# Elastic constant C44 and lattice parameter c in crystals of space group P-3m1 that contain nitrogen, calculated values

LDA calculations in SIESTA 5.4.2 supply the elastic constant C44 and lattice parameter c for the 10 crystals of space group P-3m1 that contain nitrogen of this table.

| crystal | C44 (GPa) | c (Å) |
|---|---|---|
| TaVN2 | 304 | 5.51 |
| VWN2 | 301 | 5.46 |
| NbVN2 | 297 | 5.51 |
| TiMoN2 | 290 | 5.50 |
| HfMoN2 | 261 | 5.73 |
| ZrMoN2 | 245 | 5.78 |
| TiVN2 | 228 | 5.19 |
| Sc2AlN3 | 161 | 7.42 |
| Sc2InN3 | 112 | 7.72 |
| Sc2GaN3 | 105 | 7.45 |

Where the elastic constant C44 is higher, the lattice parameter c is usually smaller. One exception is TaVN2. It has a higher elastic constant C44 than TiVN2, 304 GPa against 228 GPa, but a larger lattice parameter c, 5.51 Å against 5.19 Å. The highest elastic constant C44 is found for TaVN2 and the lowest for Sc2GaN3, with 304 GPa and 105 GPa.